The table lists the volume per atom, maximum atomic spin moment and formation energy of 9 crystals that contain magnesium, calculated with PBE+U in VASP. The mean atomic mass column is obtained from composition alone, not from the calculations.

| crystal | structure | volume per atom (Å³) | max. spin moment of an atom (μB) | mean atomic mass (u) | formation energy (eV/atom) |
|---|---|---|---|---|---|
| Eu2Mg7F18 | P-1 | 12.2 | 6.7 | 30 | −3.884 |
| LiMgMnF6 | C2/c | 11.1 | 3.8 | 22 | −3.217 |
| NaMgMnF6 | C2/c | 12.2 | 3.8 | 24 | −3.160 |
| Mg2Nb2MnO8 | C2/c | 11.8 | 4.6 | 32 | −2.949 |
| Cs3MgNi2F9 | P6_3/mmc | 15.9 | 1.8 | 47 | −2.905 |
| MgTl2FeF7 | Imma | 15.9 | 4.4 | 57 | −2.774 |
| MgFeSiO4 | Pnma | 11.1 | 3.8 | 25 | −2.770 |
| Mg3Co3B4O12 | R3 | 11.0 | 2.7 | 22 | −2.496 |
| MgMn7O8 | Cm | 13.7 | 4.5 | 34 | −2.095 |

Crystals with a higher mean atomic mass tend to have a larger volume per atom. For Mg2Nb2MnO8 and NaMgMnF6 the trend does not hold: Mg2Nb2MnO8 has the higher mean atomic mass (32 u, 24 u for NaMgMnF6), and its volume per atom of 11.8 Å³ is smaller than the 12.2 Å³ of NaMgMnF6.